The table lists 16 crystals with the fcc structure with their volume per atom and density, all calculated with PBE in VASP.

| crystal | volume per atom (Å³) | density (g/cm³) |
|---|---|---|
| C | 7.33 | 2.7 |
| N | 7.59 | 3.1 |
| F | 10.04 | 3.1 |
| Ru | 13.82 | 12.1 |
| Tc | 14.48 | 11.1 |
| Re | 14.99 | 20.6 |
| Mo | 16.06 | 9.9 |
| As | 19.32 | 6.4 |
| Ce | 26.23 | 8.9 |
| Te | 28.18 | 7.5 |
| Tl | 31.37 | 10.8 |
| Bi | 31.73 | 10.9 |
| Y | 32.37 | 4.6 |
| I | 35.10 | 6.0 |
| Pm | 36.27 | 6.6 |
| Sm | 38.17 | 6.5 |

The largest volume per atom in the set belongs to Sm at 38.17 Å³, the smallest to C at 7.33 Å³. There is no clear connection here between the density and the volume per atom. To get the density, divide the mean atomic mass (in u) by the volume per atom (in Å³) and multiply by 1.6605. The result is in g/cm³. With a density of 11.1 g/cm³ for Tc and 10.9 g/cm³ for Bi, the two are close in density. Their volumes per atom, 14.48 Å³ and 31.73 Å³, are not.